### Calculated lattice parameter a and bulk modulus for crystals of space group I-42d that contain phosphorus

This table holds calculated lattice parameter a and bulk modulus for 10 crystals of space group I-42d that contain phosphorus. The calculations used PET-OMat-S and were run in UPET 0.3.1.

```
crystal   a (Å)  bulk modulus (GPa)
MgSiP2   5.7608               69.82
AgPN2    4.9105              173.72
MgGeP2   5.7909               63.11
CuPbP2   5.6229               62.99
CuGeP2   5.3865               81.92
CdPbP2   6.0674               47.87
CuSiP2   5.3235               89.45
ZnGeP2   5.4985               74.30
In2AsP   6.0748               52.51
CdSnP2   5.9842               55.19
```

In this set, AgPN2 has the highest bulk modulus and CdPbP2 the lowest bulk modulus, with values of 173.72 GPa and 47.87 GPa. The lattice parameter a and the bulk modulus tend to move in opposite directions in this set. Against this trend, MgSiP2 has a bulk modulus of 69.82 GPa, which is higher than the 62.99 GPa of CuPbP2, although its lattice parameter a of 5.7608 Å is larger than the 5.6229 Å of CuPbP2.